Crystals that contain oxygen: refractive index and bulk modulus

This page collects calculated refractive index and bulk modulus for 9 crystals that contain oxygen. The calculations were carried out in the unnamed plane-wave code at the PBEsol level.

| crystal | structure | long-wavelength refractive index | bulk modulus (GPa) |
|---|---|---|---|
| YTaO4 | Cmc2_1 | 2.20 | 108.3 |
| Ac4Br3ClO4 | I4mm | 2.11 | 62.9 |
| BaZr2SnO6 | Pmm2 | 2.33 | 134.2 |
| LaMg2TaO6 | C2/m | 2.06 | 134.2 |
| ZnGeO3 | R-3 | 2.11 | 184.8 |
| LaTaO4 | Cmc2_1 | 2.27 | 132.8 |
| ScGaSiGeO7 | P1 | 1.93 | 148.0 |
| TiO2 | P4_2/mnm | 2.81 | 228.1 |
| Sc2NbSbO8 | Cm | 2.09 | 156.9 |

In this table, bulk modulus and refractive index do not appear to be related in any clear way. The refractive index of TiO2, 2.81, is the highest value in the table. At the other end, 1.93 is obtained for ScGaSiGeO7.